# Crystals that contain fluorine: mean nearest-neighbour distance, band gap and density

Below you'll find 19 crystals that contain fluorine with their mean nearest-neighbour distance, band gap and density. These are calculated values. The method was r2SCAN, run in GPAW. The mean atomic mass column comes straight from the formula, not from any calculation.

| crystal | mean atomic mass (u) | mean nearest-neighbour distance (Å) | band gap (eV) | density (g/cm³) |
|---|---|---|---|---|
| K2SnF6 (P-3m1) | 34.54 | 2.14 | 6.5 | 3.795 |
| CsAsF6 (R-3) | 40.23 | 1.92 | 6.6 | 3.942 |
| TlF (rock salt) | 111.69 | 2.78 | 2.3 | 8.649 |
| SrBrF (P4/nmm) | 62.17 | 2.75 | 5.9 | 4.683 |
| TlSnF3 (cubic perovskite) | 76.02 | 2.52 | 0.5 | 6.265 |
| Na2NiF6 (Fm-3m) | 24.30 | 1.97 | 2.3 | 3.444 |
| BeF2 (P3_121) | 15.67 | 1.56 | 9.3 | 2.332 |
| YF3 (P-3m1) | 36.48 | 2.24 | 8.5 | 4.162 |
| Ca4Cl5F3 (P-43m) | 32.88 | 2.72 | 5.8 | 2.587 |
| RbWN2F (P4/mmm) | 63.26 | 2.18 | 0.0 | 7.722 |
| BaClF (P4/nmm) | 63.93 | 2.85 | 6.0 | 4.496 |
| BiF3 (ReO3 type) | 66.49 | 2.26 | 3.5 | 4.754 |
| CdHF (half-Heusler) | 44.14 | 2.29 | 2.7 | 5.923 |
| BaAgF3 (cubic perovskite) | 60.44 | 2.45 | 0.7 | 5.432 |
| RbNiF3 (cubic perovskite) | 40.23 | 2.20 | 3.2 | 4.973 |
| ScF3 (R-3c) | 25.49 | 2.02 | 7.2 | 2.742 |
| ZnF2 (Pbcn) | 34.46 | 1.99 | 4.3 | 5.052 |
| RbAgF3 (I4/mcm) | 50.07 | 2.32 | 0.0 | 5.006 |
| CsKH2F4 (I422) | 31.25 | 1.60 | 7.3 | 3.175 |

Crystals with a larger mean nearest-neighbour distance mostly have a higher mean atomic mass as well. It is a tendency, not a strict rule. Compare Ca4Cl5F3 with RbWN2F. Ca4Cl5F3 has the larger mean nearest-neighbour distance of the two, 2.72 Å against 2.18 Å. Its mean atomic mass is still lower, 32.88 u against 63.26 u. TlF has a mean nearest-neighbour distance of 2.78 Å and SrBrF one of 2.75 Å, nearly the same. The mean atomic mass is 111.69 u for TlF but 62.17 u for SrBrF. The mean nearest-neighbour distance of BaClF is the largest here, 2.85 Å. The mean nearest-neighbour distance of BeF2 is the smallest, 1.56 Å.